**The Young's modulus, bulk modulus, density and volume per atom of crystals that contain tellurium**

We calculated the Young's modulus, bulk modulus, density and volume per atom for 14 crystals that contain tellurium with PET-MAD-S 1.6 in UPET, and the results are listed below.

| crystal | structure | Young's modulus (GPa) | bulk modulus (GPa) | density (g/cm³) | volume per atom (Å³) |
|---|---|---|---|---|---|
| MgAlInTe2S2 | C2 | 44 | 33 | 3.95 | 29.148 |
| LiZnPTe4 | I-4 | 29 | 22 | 4.62 | 31.487 |
| Zn10TeSe8S | Cm | 76 | 60 | 5.23 | 22.934 |
| Cd6Te2SeS3 | P3m1 | 41 | 49 | 5.28 | 28.962 |
| Zn5Te4Se | I-4 | 64 | 49 | 5.58 | 27.273 |
| Zn3Cd3Te4Se2 | P3m1 | 46 | 44 | 5.60 | 29.680 |
| Ga3AgAs2Te2 | P-4m2 | 64 | 53 | 5.63 | 26.614 |
| Ge5Te4S | Cm | 52 | 30 | 5.63 | 26.695 |
| GaAgTeSe | P3m1 | 31 | 45 | 5.64 | 28.282 |
| In2Ag2Te3S | C2 | 35 | 42 | 5.70 | 31.320 |
| MgCu2PbTe4 | I-4 | 34 | 42 | 5.82 | 31.001 |
| Zn3HgTe2Se2 | P3m1 | 56 | 49 | 6.17 | 27.228 |
| Sn8Pb2Te5Se5 | Cm | 47 | 32 | 6.45 | 30.840 |
| Cd8Te4Se3S | C2/m | 70 | 58 | 6.93 | 25.149 |

The volume per atom and the bulk modulus tend to move in opposite directions: where the volume per atom is larger, the bulk modulus is mostly lower. The trend is not followed by Zn3Cd3Te4Se2 and Ge5Te4S. The volume per atom of Zn3Cd3Te4Se2 is larger (29.680 Å³, against 26.695 Å³ for Ge5Te4S), while the bulk modulus of Zn3Cd3Te4Se2, at 44 GPa, is higher than the 30 GPa of Ge5Te4S. If you take only the 8 crystals that contain selenium, their bulk modulus averages 48 GPa, compared with 37 GPa for the rest. For Ga3AgAs2Te2, the volume per atom is 26.614 Å³ and the bulk modulus is 53 GPa. For Ge5Te4S, the volume per atom is close at 26.695 Å³, but the bulk modulus is clearly different at 30 GPa. The highest bulk modulus belongs to Zn10TeSe8S (60 GPa), and the lowest to LiZnPTe4 (22 GPa). Keep in mind that calculations like these don't tell us whether all of these crystals can actually be made. Some of them exist only on paper.